This table collects the lattice parameter a and formation energy of 10 crystals of space group P-43m that contain phosphorus. The values come from LDA calculations carried out in VASP 6.6.1.

\begin{tabular}{lrr}
\hline
crystal & a (Å) & formation energy (eV/atom) \\
\hline
Zn3As2P4 & 5.6115 & 0.12 \\
In4Sb3P & 6.3044 & -0.09 \\
In4SbP3 & 5.9914 & -0.14 \\
In4AsP3 & 5.8819 & -0.21 \\
Mg3Cu3P4 & 5.5414 & -0.23 \\
GaIn3P4 & 5.7235 & -0.25 \\
Mg3Zn3P4 & 5.7192 & -0.27 \\
Ga4SbP3 & 5.5617 & -0.28 \\
Mg3Ni3P4 & 5.3763 & -0.49 \\
Ga4PN3 & 4.7031 & -0.49 \\
\hline
\end{tabular}

A higher formation energy generally goes with a larger lattice parameter a. The trend does not hold for Zn3As2P4 against In4AsP3. Although Zn3As2P4 has a higher formation energy, 0.12 eV/atom compared with -0.21 eV/atom, its lattice parameter a of 5.6115 Å is smaller than the 5.8819 Å of In4AsP3. For the 4 entries that contain indium, the mean lattice parameter a comes to 5.9753 Å. For the rest it is 5.4189 Å.